**Table: shear modulus and mean nearest-neighbour distance for crystals of space group Pm that contain phosphorus**

Below are 11 crystals of space group Pm that contain phosphorus. Their shear modulus and mean nearest-neighbour distance come from MACE-MPA-0 calculations carried out in MACE. The mean atomic mass comes straight from the formula. It is not an output of the calculations.

| crystal | shear modulus (GPa) | mean atomic mass (u) | mean nearest-neighbour distance (Å) |
|---|---|---|---|
| Mn3Co4WP4 | 100.61 | 59.02 | 2.251 |
| AlGaIn3As2P3 | 28.51 | 68.39 | 2.505 |
| Al2GaInP2N2 | 39.06 | 41.06 | 2.086 |
| Al4SbPN2 | 38.56 | 36.08 | 2.077 |
| Ga2In2SbAs2P | 24.49 | 83.96 | 2.537 |
| Al2In2SbP3 | 27.80 | 62.29 | 2.484 |
| AlGa2As2P | 38.27 | 57.87 | 2.422 |
| Al2In2AsP3 | 33.33 | 56.43 | 2.451 |
| Al2In2BiP3 | 19.24 | 73.19 | 2.499 |
| Ga6SbAs2P3 | 36.05 | 65.24 | 2.422 |
| GaIn3SbAs2P | 22.69 | 89.60 | 2.572 |

A rough rule holds in this set. A higher shear modulus tends to come with a smaller mean nearest-neighbour distance. Treat it as a tendency only. Not every pair follows the trend. For Mn3Co4WP4 the shear modulus is 100.61 GPa and the mean nearest-neighbour distance is 2.251 Å. For Al4SbPN2 they are 38.56 GPa and 2.077 Å. So Mn3Co4WP4 has the higher shear modulus, but its mean nearest-neighbour distance is larger. Another exception is Ga2In2SbAs2P compared with Al2In2BiP3. The shear modulus of Ga2In2SbAs2P is higher (24.49 GPa vs. 19.24 GPa). Its mean nearest-neighbour distance, however, is larger (2.537 Å vs. 2.499 Å).